**Crystals of three elements: Debye temperature, elastic constant C11 and Young's modulus**

The table lists the Debye temperature, elastic constant C11 and Young's modulus of 13 crystals of three elements, calculated with revPBE in GPAW 26.7.0.

| crystal | elastic Debye temperature (K) | C11 (GPa) | Young's modulus (GPa) |
|---|---|---|---|
| CsPbI3 (cubic perovskite) | 102.90 | 28.5 | 15.57 |
| RbPbI3 (cubic perovskite) | 104.12 | 29.6 | 15.05 |
| YPtBi (half-Heusler) | 217.47 | 135.0 | 102.23 |
| InAlSb2 (P-4m2) | 229.24 | 77.5 | 59.84 |
| Al2SbAs (P3m1) | 318.67 | 99.9 | 80.41 |
| Al2SbAs (P-4m2) | 324.26 | 104.9 | 83.12 |
| GaAlAs2 (P3m1) | 343.27 | 117.8 | 95.01 |
| Mg4GeSn (P4/mmm) | 346.57 | 80.3 | 73.85 |
| LiZnAs (half-Heusler) | 365.28 | 96.5 | 91.76 |
| GaAlP2 (P3m1) | 462.42 | 145.4 | 115.99 |
| LiZnP (half-Heusler) | 480.83 | 120.5 | 114.65 |
| GaBP2 (P3m1) | 584.03 | 190.1 | 176.17 |
| VAlFe2 (Heusler) | 651.91 | 387.5 | 332.74 |

The Debye temperature ranges from 102.90 K for CsPbI3 to 651.91 K for VAlFe2. Crystals with a higher Debye temperature tend to have a higher Young's modulus. For Mg4GeSn and YPtBi the trend does not hold: Mg4GeSn has the higher Debye temperature (346.57 K, 217.47 K for YPtBi), and its Young's modulus of 73.85 GPa is lower than the 102.23 GPa of YPtBi. Crystals that contain phosphorus (3 in total) show a mean Debye temperature of 509.09 K, compared with 300.37 K for the others.